## Results for crystals that contain potassium: band gaps

Below: band gaps for 10 crystals that contain potassium, as calculated with LDA in Elk. Structures used here came from an earlier relaxation with PBE. Mean atomic masses were taken from the formulas, not from the calculations.

<table>
<tr><th>crystal</th><th>structure</th><th>band gap (eV)</th><th>mean atomic mass (u)</th></tr>
<tr><td>K2InTl</td><td>F-43m</td><td>0.000</td><td>99.35</td></tr>
<tr><td>KPd2As2</td><td>P4/mmm</td><td>0.000</td><td>80.36</td></tr>
<tr><td>K2Te</td><td>antifluorite</td><td>1.895</td><td>68.60</td></tr>
<tr><td>K3Ba</td><td>Fm-3m</td><td>0.000</td><td>63.66</td></tr>
<tr><td>CsK3</td><td>Fm-3m</td><td>0.000</td><td>62.55</td></tr>
<tr><td>KNaHI</td><td>P4mm</td><td>3.143</td><td>47.50</td></tr>
<tr><td>K2NbSbO6</td><td>Fm-3m</td><td>1.936</td><td>38.89</td></tr>
<tr><td>KNaNbSbO6</td><td>F-43m</td><td>2.170</td><td>37.27</td></tr>
<tr><td>K4Li2AsP</td><td>Amm2</td><td>0.635</td><td>34.52</td></tr>
<tr><td>KMgF3</td><td>cubic perovskite</td><td>6.634</td><td>24.08</td></tr>
</table>

In most cases, a crystal with a higher mean atomic mass showed a smaller band gap. One case ran the other way: KNaHI, with the higher mean atomic mass (47.50 u against 34.52 u for K4Li2AsP), had a band gap of 3.143 eV, larger than the 0.635 eV of K4Li2AsP.

Measured band gaps are usually larger than those from LDA.